**On the Fermi velocity and density of states near the Fermi level of crystals with the half-Heusler structure**

Calculations with WC in FLEUR MaX-R8.1 yield the Fermi velocity and density of states near the Fermi level of 10 crystals with the half-Heusler structure, which the table collects. Before these calculations, the structures were relaxed with r2SCAN. The mean atomic mass is not a result of the calculations but follows directly from the formula.

```
crystal  mean Fermi velocity (×10⁵ m/s)  mean atomic mass (u)  DOS within 0.2 eV of the Fermi level (states/eV per atom)
LaPdSn                              1.9                   121                                                       1.73
CoWSi                               2.2                    90                                                       1.41
YPdSn                               2.8                   105                                                       1.16
ZnNiSb                              8.4                    82                                                       0.38
MgNiSb                              6.8                    68                                                       0.48
ZnHgAs                              7.2                   114                                                       0.58
NiSnSb                              6.5                   100                                                       0.64
ZnAuAs                              7.5                   112                                                       0.27
ScPdSn                              3.3                    90                                                       0.95
InNiSb                              7.4                    98                                                       0.38
```

As a tendency, the density of states near the Fermi level is lower in those crystals whose Fermi velocity is higher. The tendency does not hold for ZnNiSb and ZnAuAs. Although ZnNiSb has a higher Fermi velocity (8.4 ×10⁵ m/s, compared with 7.5 ×10⁵ m/s), its density of states near the Fermi level is higher: 0.38 states/eV per atom against 0.27 states/eV per atom. The mean Fermi velocity is 2.7 ×10⁵ m/s for the 3 crystals that contain palladium and 6.6 ×10⁵ m/s for the others. One element changing down its group gives the series ScPdSn 3.3 ×10⁵ m/s, YPdSn 2.8 ×10⁵ m/s, LaPdSn 1.9 ×10⁵ m/s, and in it the Fermi velocity falls without interruption. The Fermi velocity ranges from 1.9 ×10⁵ m/s for LaPdSn to 8.4 ×10⁵ m/s for ZnNiSb.